### Calculated mean nearest-neighbour distance, density and lattice parameter b of crystals of space group P2 that contain oxygen

For 8 crystals of space group P2 that contain oxygen, the table gives the mean nearest-neighbour distance, density and lattice parameter b obtained from PET-MAD-S 1.6 calculations in UPET 0.3.1. Unlike the other columns, the mean atomic mass comes from the formula rather than from the calculations.

| crystal | mean nearest-neighbour distance (Å) | mean atomic mass (u) | density (g/cm³) | b (Å) |
|---|---|---|---|---|
| TiSi3Sn2O12 | 1.68 | 31.20 | 3.4 | 5.0966 |
| ZrHfTi2O8 | 1.95 | 41.12 | 5.3 | 5.5091 |
| SiGeO4 | 1.65 | 27.45 | 3.5 | 4.9570 |
| V2GaInO8 | 1.82 | 34.53 | 5.6 | 5.5785 |
| ZrHfGe2O8 | 1.91 | 45.25 | 6.2 | 5.4588 |
| MgCdWMoO8 | 1.88 | 45.37 | 6.4 | 5.7765 |
| AlAuMo2O8 | 1.87 | 45.32 | 6.7 | 5.7282 |
| ZnCdWMoO8 | 1.88 | 48.80 | 6.9 | 5.8089 |

Where the mean atomic mass is higher, the lattice parameter b is usually larger too. An exception is ZrHfGe2O8 against V2GaInO8: ZrHfGe2O8 has the higher mean atomic mass of the two (45.25 u against 34.53 u), yet its lattice parameter b of 5.4588 Å is smaller than that of V2GaInO8 (5.5785 Å). At 5.8089 Å, the lattice parameter b of ZnCdWMoO8 is the largest in the set. That of SiGeO4, 4.9570 Å, is the smallest. Of the entries, 3 contain molybdenum, and their mean lattice parameter b is 5.7712 Å, compared with 5.3200 Å for the remaining crystals.